Calculated lattice parameter a and effective hole mass of crystals of space group I-4 that contain phosphorus

This report covers 6 crystals of space group I-4 that contain phosphorus. Their lattice parameter a and effective hole mass were obtained from PBEsol calculations carried out in CP2K and are given in the following table.

| crystal | a (Å) | hole mass (mₑ) |
|---|---|---|
| Cd2SiGeP4 | 5.716 | 0.2 |
| LiZnPSe4 | 6.010 | 0.7 |
| LiZnPS4 | 5.720 | 0.9 |
| Mg2GeSnP4 | 5.862 | 0.3 |
| Al4GaP5 | 8.681 | 0.3 |
| LiZnPTe4 | 6.444 | 0.4 |

The values of lattice parameter a and effective hole mass do not appear to be related in any systematic way here. The lattice parameter a ranges from 5.716 Å for Cd2SiGeP4 to 8.681 Å for Al4GaP5. Cd2SiGeP4 and LiZnPS4 show that a similar lattice parameter a need not imply a similar effective hole mass: their lattice parameters a are 5.716 Å and 5.720 Å, their effective hole masses 0.2 mₑ and 0.9 mₑ.

Calculations of this type do not indicate whether each of these crystals can be synthesised. Some are known only on paper.